## Calculated density of states near the Fermi level and net spin moment per atom of crystals of two elements

This table covers 16 crystals of two elements. Their density of states near the Fermi level and net spin moment per atom were obtained from calculations with r2SCAN+rVV10 in VASP 6.6.1. Before these calculations, the structures had been relaxed using PBEsol. The mean atomic mass is determined by the formula and is independent of the calculations.

| crystal | structure | mean atomic mass (u) | DOS within 0.2 eV of the Fermi level (states/eV per atom) | net moment per atom (μB) |
|---|---|---|---|---|
| PrAs | rock salt | 108 | 4.49 | 0.993 |
| Ni3Pd | Cu3Au type | 71 | 1.23 | 0.640 |
| Co2Mo | cubic Laves | 71 | 0.96 | 1.233 |
| MnCo7 | P4/mmm | 58 | 0.86 | 2.029 |
| MnRh | CsCl type | 79 | 0.82 | 2.053 |
| YNi5 | P6/mmm | 64 | 0.72 | 0.296 |
| Co3Pt2 | C2/m | 113 | 0.71 | 1.310 |
| LaNi5 | P6/mmm | 72 | 0.69 | 0.276 |
| FeO | rock salt | 36 | 0.60 | 2.000 |
| AlNi3 | Cu3Au type | 51 | 0.57 | 0.219 |
| ZrFe2 | cubic Laves | 68 | 0.54 | 1.127 |
| MnNi3 | Cu3Au type | 58 | 0.47 | 1.371 |
| MnSi | P2_13 | 42 | 0.41 | 0.970 |
| VSn2 | P6_422 | 96 | 0.24 | 0.333 |
| GdP | rock salt | 94 | 0.07 | 3.496 |
| MnS | NiAs type | 43 | 0.06 | 0.000 |

No consistent trend connects the net spin moment per atom with the mean atomic mass in this table. Of the entries, 5 contain nickel. Their net spin moment per atom averages 0.560 μB, against 1.413 μB for the others.